### Films that contain boron: mean nearest-neighbour distance and surface energy

For 9 films that contain boron, the mean nearest-neighbour distance and surface energy were calculated with PBEsol using GPAW 26.7.0, and the results are given below.

| crystal | crystal structure | film | mean nearest-neighbour distance (Å) | surface energy (J/m²) |
|---|---|---|---|---|
| AlBN2(010) | Pmc2_1 | 5.0 Å | 1.638 | 2.80 |
| FeB4(010) | Pnnm | 10.5 Å | 1.742 | 3.83 |
| AlBSbN(11-20) | P3m1 | 5.1 Å | 1.757 | 0.58 |
| NiB(001) | Cmcm | 7.4 Å | 1.926 | 2.83 |
| LuB2(11-20) | P6/mmm | 11.3 Å | 2.033 | 2.81 |
| AlB2AsP2(010) | Imm2 | 5.2 Å | 2.071 | 1.19 |
| ScBSe3(100) | I-4m2 | 7.2 Å | 2.204 | 0.39 |
| CaGeBP(100) | P4/nmm | 6.0 Å | 2.212 | 0.83 |
| RbBSe3(010) | P2_1/c | 6.1 Å | 2.310 | 0.12 |

The mean nearest-neighbour distance is largest for RbBSe3(010) (2.310 Å) and smallest for AlBN2(010) (1.638 Å). Where the surface energy is higher, the mean nearest-neighbour distance is mostly smaller. Compare NiB(001) and AlBN2(010): the surface energy is 2.83 J/m² for NiB(001) and 2.80 J/m² for AlBN2(010), while the mean nearest-neighbour distance is 1.926 Å and 1.638 Å. So the crystal with the higher surface energy here has the larger mean nearest-neighbour distance. The surface energy hardly differs between AlBN2(010) (2.80 J/m²) and LuB2(11-20) (2.81 J/m²), while the mean nearest-neighbour distance does: 1.638 Å against 2.033 Å.